This entry collects formation energy and lattice parameter c for 9 crystals of the NiAs type. The values come from HSE06 calculations carried out in the unnamed plane-wave code.

| crystal | formation energy (eV/atom) | c (Å) |
|---|---|---|
| TiSi | -0.540 | 8.2977 |
| NbSe | -0.689 | 6.9616 |
| TiSn | -0.151 | 6.6444 |
| TiGe | -0.494 | 6.3617 |
| VS | -0.982 | 6.0436 |
| PdGe | -0.461 | 5.7630 |
| MoC | 0.017 | 5.6704 |
| AuBi | -0.023 | 5.5975 |
| CoSn | 0.317 | 5.3430 |

Of the crystals listed, CoSn has the highest formation energy (0.317 eV/atom) and VS the lowest (-0.982 eV/atom). The formation energy and the lattice parameter c tend to move in opposite directions across the table. Compare TiSi and VS: the lattice parameter c is larger for TiSi (8.2977 Å as opposed to 6.0436 Å), yet the formation energy of TiSi is higher, at -0.540 eV/atom against -0.982 eV/atom. The formation energy increases steadily through TiSi -0.540 eV/atom, TiGe -0.494 eV/atom, TiSn -0.151 eV/atom, where a single element is exchanged for the next one down the group.